# The density, Debye temperature, minimum optical phonon frequency and elastic constant C12 of crystals that contain silicon

We look at 7 crystals that contain silicon in this table. The columns hold the density, Debye temperature, minimum optical phonon frequency and elastic constant C12. Every value was calculated with UPET using PET-MAD-S 1.6.

```
crystal    structure  density (g/cm³)  elastic Debye temperature (K)  min. optical phonon at Γ (cm⁻¹)  C12 (GPa)
Hf2Si3C5         R3m            6.645                            481                             42.8         88
SrZnSi3         I4mm            4.137                            325                             96.5         62
SiGe           P-3m1            3.904                            425                             94.5         50
Ru4Si3Ge          R3            8.681                            396                            125.2        111
Si5Ge6C         P3m1            4.132                            435                             49.4         57
Zr4AlSiN2      P-6m2            5.809                            521                             83.5         82
ZnSiN2          P3m1            4.835                            702                            180.6        122
```

A rough rule holds in this set. A higher density tends to come with a higher elastic constant C12. Treat it as a tendency only. Here is a case that breaks the rule. Hf2Si3C5 has a density of 6.645 g/cm³, ZnSiN2 one of 4.835 g/cm³. So the density is higher for Hf2Si3C5. Its elastic constant C12 is 88 GPa, though, and that is lower than 122 GPa for ZnSiN2. For Ru4Si3Ge the density is 8.681 g/cm³. No crystal in the table goes above that. For SiGe it is 3.904 g/cm³, and none goes below.